## Table of volume per atom, bulk modulus and transverse speed of sound for a set of crystals of space group P-1

Using SevenNet with SevenNet-l3i5, we computed the volume per atom, bulk modulus and transverse speed of sound for a set of 10 crystals of space group P-1, listed in the table that follows.

```
crystal,volume per atom (Å³),bulk modulus (GPa),transverse speed of sound (km/s)
NaLiCu2O4,11.0,67.2,2.7
HfTi2VO8,11.1,216.5,4.0
HfGe2SnO8,11.2,194.4,3.8
ScTaO4,11.2,169.3,3.4
ZrHf3O8,11.4,169.7,2.1
Hf2TiVO8,11.6,215.4,3.6
Zr4TaNbW2C8,11.9,279.9,3.9
La2MnSiO6,12.0,158.2,2.7
V2ZnP4O14,12.3,60.8,2.9
Zr7P4O8,16.3,113.2,3.0
```

HfTi2VO8 stands out with the highest transverse speed of sound in the table (4.0 km/s), and ZrHf3O8 has the lowest transverse speed of sound (2.1 km/s). As a rule, though not without exceptions, a crystal with a higher bulk modulus in this table also has a higher transverse speed of sound. An exception to this trend shows up with ZrHf3O8 and V2ZnP4O14. Although ZrHf3O8 has the higher bulk modulus of the two (169.7 GPa against 60.8 GPa), its transverse speed of sound is lower, at 2.1 km/s against 2.9 km/s. The bulk modulus hardly separates ScTaO4 from ZrHf3O8 (169.3 GPa against 169.7 GPa), while the transverse speed of sound does, at 3.4 km/s and 2.1 km/s.